For 15 films with (11-20) faces that contain nitrogen, the band gap and surface energy were calculated with r2SCAN in the unnamed plane-wave code and collected in the table below.

```
crystal,crystal structure,film,band gap (eV),surface energy (J/m²)
InBSbN(11-20),R3m,3.6 Å,1.676,0.42
TiNbCN(11-20),R3m,4.6 Å,0.000,3.18
YNbN2(11-20),P6_3/mmc,6.3 Å,0.000,2.39
BN(11-20),wurtzite,5.1 Å,4.559,2.29
MgSc2N(11-20),P6_3/mmc,4.8 Å,0.000,1.46
HfWN2(11-20),P-6m2,5.8 Å,0.000,2.68
WN(11-20),WC type,9.9 Å,0.000,1.86
ZnGeN2(11-20),R3m,9.7 Å,0.536,1.31
NbN(11-20),NiAs type,7.5 Å,0.000,2.85
Al4PN3(11-20),P3m1,6.5 Å,1.885,1.06
Sc3AlN4(11-20),R-3m,4.6 Å,0.289,3.19
MgZn2N2(11-20),P-3m1,8.3 Å,0.385,1.85
In5P3N2(11-20),R3m,7.8 Å,0.883,0.55
Al2PN(11-20),P3m1,10.5 Å,1.393,0.26
Ti2CN(11-20),R-3m,6.0 Å,0.000,3.39
```

- A larger band gap tended to go with a lower surface energy in this table.
- An example that did not follow was BN(11-20) against ZnGeN2(11-20). The band gap was 4.559 eV for BN(11-20) and 0.536 eV for ZnGeN2(11-20), yet the surface energy of BN(11-20) (2.29 J/m²) was higher than that of ZnGeN2(11-20) (1.31 J/m²).
- Sc3AlN4(11-20) compared with YNbN2(11-20) is an exception too. Although the band gap of Sc3AlN4(11-20) is larger (0.289 eV against 0.000 eV), its surface energy is higher: 3.19 J/m² against 2.39 J/m².
- Ti2CN(11-20) came out with the highest surface energy (3.39 J/m²), while Al2PN(11-20) had the lowest (0.26 J/m²).
- Averaged over the 3 crystals that contain phosphorus, the surface energy was 0.62 J/m². For the remaining crystals the mean was 2.24 J/m².